# Crystals of space group Cm: band gaps

The table lists the band gaps of 14 crystals of space group Cm, calculated with rev-vdW-DF2 in CP2K. Before these calculations, the structures were relaxed with PBEsol. Unlike the other columns, the mean atomic mass is fixed by the chemical formula.

| crystal | band gap (eV) | mean atomic mass (u) |
|---|---|---|
| PtTeSe | 0.0 | 133.9 |
| GeSnTe2 | 0.3 | 111.6 |
| SnPI | 0.4 | 92.2 |
| Sn2P2IBr | 0.3 | 84.4 |
| NbWSi2Ge2 | 0.0 | 79.7 |
| Ge5C3 | 0.0 | 49.9 |
| Ga3InN4 | 1.0 | 47.5 |
| Al5GaAs4P2 | 1.5 | 47.2 |
| NbVN2 | 0.0 | 43.0 |
| Ga3AlN4 | 2.4 | 36.5 |
| VGaC2 | 0.3 | 36.2 |
| GaAlN2 | 3.0 | 31.2 |
| AlGaO3 | 3.1 | 28.9 |
| ScAlN2 | 1.7 | 25.0 |

- In most cases, a crystal whose band gap is larger has a lower mean atomic mass.
- An exception: SnPI, with a larger band gap than NbVN2 (0.4 eV against 0.0 eV), has a mean atomic mass of 92.2 u, which is higher than the 43.0 u of NbVN2.
- Mean band gap: 2.3 eV for the 5 crystals that contain aluminium, 0.3 eV for the rest.